## The electron affinity, minimum direct gap and ionisation energy of films with (001) faces as calculated

The table below lists the electron affinity, minimum direct gap and ionisation energy of 13 films with (001) faces, as I calculated them with HSE06@PBE in GPAW 26.7.0. For the structures I relied on a prior relaxation with LDA.

| crystal | crystal structure | film | electron affinity (eV) | minimum direct gap (eV) | ionisation energy (eV) |
|---|---|---|---|---|---|
| SiGe(001) | Pmma | 22.0 Å, H-capped | 3.6 | 1.234 | 4.79 |
| PbS(001) | rock salt | 11.7 Å | 3.0 | 1.544 | 4.56 |
| AlGaInN3(001) | P2_1 | 14.6 Å | 4.0 | 2.947 | 6.92 |
| TaNO(001) | P2_1/c | 5.1 Å | 4.4 | 3.259 | 7.62 |
| AlGaO3(001) | C2/m | 22.0 Å | 4.7 | 3.592 | 8.14 |
| BaCO3(001) | Pnma | 13.3 Å | 0.5 | 4.943 | 5.49 |
| MgO(001) | rock salt | 8.3 Å | 1.3 | 5.198 | 6.48 |
| CaMoO4(001) | I4_1/a | 13.8 Å | 3.3 | 5.205 | 8.50 |
| MgSiO3(001) | Pnma | 7.1 Å | 2.7 | 5.303 | 8.02 |
| ZrHfO4(001) | P2_1/c | 10.7 Å | 2.3 | 5.416 | 7.74 |
| SiO2(001) | P4_12_12 | 6.8 Å | 3.7 | 5.657 | 9.29 |
| HfO2(001) | rutile | 6.4 Å | 1.8 | 5.892 | 7.68 |
| NaF(001) | rock salt | 9.0 Å | 0.8 | 7.831 | 8.65 |

As a rule, the minimum direct gap and the ionisation energy rise together in this table, though not in every case. I note HfO2(001) and CaMoO4(001) as one departure from the rule. The minimum direct gap of HfO2(001) (5.892 eV) is larger than that of CaMoO4(001) (5.205 eV), and still its ionisation energy, 7.68 eV, is lower than 8.50 eV. The same break occurs between BaCO3(001) and AlGaInN3(001), too. In my data BaCO3(001) has a minimum direct gap of 4.943 eV and AlGaInN3(001) one of 2.947 eV, so the minimum direct gap of BaCO3(001) is larger. Even so, the ionisation energy of BaCO3(001) comes out at 5.49 eV, which is lower than the 6.92 eV of AlGaInN3(001). A similar minimum direct gap does not mean a similar ionisation energy here: MgO(001) (5.198 eV) and CaMoO4(001) (5.205 eV) have an ionisation energy of 6.48 eV and 8.50 eV.